The table below lists elastic constant C33, minimum direct gap and elastic constant C44 for 17 crystals that contain beryllium, calculated with PBE in the unnamed plane-wave code.

```
crystal       structure  C33 (GPa)  minimum direct gap (eV)  C44 (GPa)
ZnBe2Cd3Se5S       P3m1        123                      0.7         18
Be3HgTe2S2          R3m        132                      0.8         29
Be3Cd3Se5S         P3m1        136                      1.0         18
Be2CdHgS4          P3m1        166                      1.1         26
Be3HgSeS3          P3m1        183                      1.2         37
ZnBeTeSe           P3m1        127                      1.3         27
Be3CdTe2S2          R3m        132                      1.4         29
ZnBe3Te2S2          R3m        140                      1.7         37
Be3HgO4           I-42m        209                      1.8         89
ZnBe3Se3S           R3m        151                      2.6         41
Be3CdO4           I-42m        201                      3.0        102
Be3PbO4           P-62c        257                      3.5         48
ZnBe3O4           I-42m        256                      4.3        144
BaBe3O4           P-62c        261                      4.4         55
MgBe3O4            P3m1        395                      4.7         49
CaBe3O4           I-42m        133                      5.0         85
MgBe3O4           I-42m        233                      5.7        141
```

There is a tendency for elastic constant C44 and minimum direct gap to go up together, with some exceptions. The tendency does not hold for Be3CdO4 and MgBe3O4 (P3m1). Although Be3CdO4 has the higher elastic constant C44, 102 GPa compared with 49 GPa, its minimum direct gap of 3.0 eV is smaller than the 4.7 eV of MgBe3O4 (P3m1).

Be3HgO4 and Be3PbO4 form another exception: Be3HgO4 has the higher elastic constant C44 (89 GPa against 48 GPa), yet its minimum direct gap, 1.8 eV, is smaller than the 3.5 eV of Be3PbO4. The minimum direct gap is largest for MgBe3O4 (I-42m), with 5.7 eV, and smallest for ZnBe2Cd3Se5S, with 0.7 eV.